Calculations with PBEsol+U in SIESTA 5.4.2 gave the band gaps shown here. The table contains 10 crystals that contain barium. The crystal structures had been relaxed with PBE before these calculations. No calculation was needed for the mean atomic mass. The formula determines it.

| crystal | structure | mean atomic mass (u) | band gap (eV) |
|---|---|---|---|
| BaSrHf2O6 | Fm-3m | 67.79 | 3.474 |
| BaTi3Pb2O9 | P3m1 | 55.95 | 2.887 |
| Ba2Ti3PbO9 | P3m1 | 51.30 | 2.837 |
| Ba2ZrTiO6 | Fm-3m | 50.97 | 2.427 |
| BaSrTi2O6 | Pmm2 | 41.67 | 2.172 |
| BaCa3Ti4O12 | Im-3m | 32.05 | 2.141 |
| BaSrTi2O6 | I4mm | 41.67 | 2.071 |
| BaTiO3 | P4mm | 46.64 | 2.058 |
| Ba3CaTi4O12 | Im-3m | 41.78 | 2.051 |
| BaSrTi2O6 | Fm-3m | 41.67 | 1.998 |

The largest band gap in the table belongs to BaSrHf2O6, at 3.474 eV. The smallest belongs to BaSrTi2O6 (Fm-3m), at 1.998 eV. A larger band gap tends to go with a higher mean atomic mass. The rule does not hold for every pair. Against the trend, the mean atomic mass of BaSrTi2O6 (Pmm2) is lower than that of BaTiO3, at 41.67 u against 46.64 u. This holds although the band gap of BaSrTi2O6 (Pmm2) is larger, at 2.172 eV against 2.058 eV. BaCa3Ti4O12 is a further exception. Its band gap is larger than that of Ba3CaTi4O12, at 2.141 eV against 2.051 eV. Its mean atomic mass is nevertheless lower, at 32.05 u against 41.78 u.